# Band gap, effective hole mass and effective electron mass across crystals of space group R-3m

I ran PBE calculations in CP2K 2026.2 for 13 crystals of space group R-3m, and the table collects their band gap, effective hole mass and effective electron mass. The crystal structures were relaxed with PBEsol before these calculations. The mean atomic mass is not a calculated result. It follows from the formula.

| crystal | band gap (eV) | mean atomic mass (u) | hole mass (mₑ) | electron mass (mₑ) |
|---|---|---|---|---|
| Zr4HfO10 | 3.5 | 47 | 0.7 | 0.86 |
| Mg6ZnO7 | 3.5 | 23 | 1.5 | 0.42 |
| La4HfTi3O14 | 3.0 | 50 | 0.7 | 1.02 |
| Mg6ZnS7 | 1.9 | 31 | 0.9 | 0.41 |
| ScAl2GaN4 | 1.3 | 28 | 0.7 | 0.47 |
| Mg6ZnSe7 | 1.0 | 55 | 0.6 | 0.31 |
| Y2ScInN4 | 0.8 | 49 | 0.6 | 0.40 |
| Y4InN5 | 0.7 | 54 | 0.5 | 0.31 |
| ZrSn3S8 | 0.6 | 59 | 0.9 | 0.43 |
| Y2ScGaN4 | 0.6 | 44 | 0.6 | 0.31 |
| Y2Sc2InN5 | 0.5 | 45 | 0.4 | 0.32 |
| LaTaS2O2 | 0.4 | 69 | 0.9 | 0.38 |
| CdPb3Se4 | 0.3 | 131 | 0.2 | 0.11 |

Effective electron mass ranges from 0.11 mₑ for CdPb3Se4 up to 1.02 mₑ for La4HfTi3O14. Sorting by effective electron mass puts the crystals roughly, but not exactly, in order of rising band gap. ZrSn3S8 does not fit the trend. Compared with Mg6ZnSe7, its effective electron mass is larger (0.43 mₑ against 0.31 mₑ), while its band gap is smaller (0.6 eV against 1.0 eV).